Computed values for crystals of space group Cmc2_1: density, volume per atom, band gap and formation energy

This table gives calculated values of the density, volume per atom, band gap and formation energy for 12 crystals of space group Cmc2_1. The calculations were carried out with r2SCAN+D3(BJ) in the unnamed code.

| crystal | density (g/cm³) | volume per atom (Å³) | band gap (eV) | formation energy (eV/atom) |
|---|---|---|---|---|
| B3Sb2P | 5.511 | 15.41 | 1.11 | 0.08 |
| Ag2SnSeS2 | 5.262 | 25.12 | 0.47 | -0.33 |
| Ge2As2O | 4.953 | 20.86 | 0.92 | -0.40 |
| Ga2InN3 | 6.559 | 12.50 | 1.44 | -0.50 |
| Ge2N2O | 4.614 | 13.62 | 3.45 | -0.69 |
| GaInSeS2 | 4.663 | 23.33 | 1.96 | -0.83 |
| AsNF2 | 3.546 | 14.86 | 3.82 | -1.09 |
| Al2InN3 | 4.964 | 11.75 | 2.80 | -1.16 |
| GaInO3 | 6.268 | 12.32 | 2.25 | -1.92 |
| PNF2 | 2.567 | 13.42 | 6.59 | -1.95 |
| AlHO2 | 3.155 | 7.89 | 6.27 | -2.52 |
| AlGaO3 | 4.903 | 9.80 | 3.93 | -2.61 |

The highest formation energy in the table belongs to B3Sb2P (0.08 eV/atom), while AlGaO3 has the lowest (-2.61 eV/atom). As a rule, though not without exceptions, the crystals whose band gap is larger are those whose formation energy is lower.

A case that does not fit is that of Ge2N2O and GaInO3. The band gap is 3.45 eV for Ge2N2O and 2.25 eV for GaInO3, and the formation energy is -0.69 eV/atom and -1.92 eV/atom, so the crystal with the larger band gap here has the higher formation energy. The mean formation energy is -2.10 eV/atom among the 3 crystals that contain aluminium and -0.85 eV/atom among those that do not.